Sheets that contain hafnium: band gap, electron affinity and ionisation energy

The table below lists the band gap, electron affinity and ionisation energy of 7 sheets that contain hafnium, all calculated with r2SCAN+rVV10 in VASP. The geometries were not relaxed in this step, but earlier with PBEsol.

```
crystal,band gap (eV),electron affinity (eV),ionisation energy (eV)
ZrHfS4,1.43,5.2,6.67
ZrHf2Ti2S10,0.87,5.5,6.40
ZrHf2S6,1.47,5.2,6.66
HfSe2,0.83,5.0,5.79
ZrHfS6,1.41,4.8,6.22
HfPtSe4,0.83,4.6,5.45
HfPtS4,1.51,4.9,6.36
```

The band gap and the ionisation energy mostly rise together here. Not every pair fits. HfPtS4 has a band gap of 1.51 eV and ZrHfS4 one of 1.43 eV, so the band gap of HfPtS4 is larger, but the ionisation energy of HfPtS4 is lower: 6.36 eV, compared with 6.67 eV for ZrHfS4.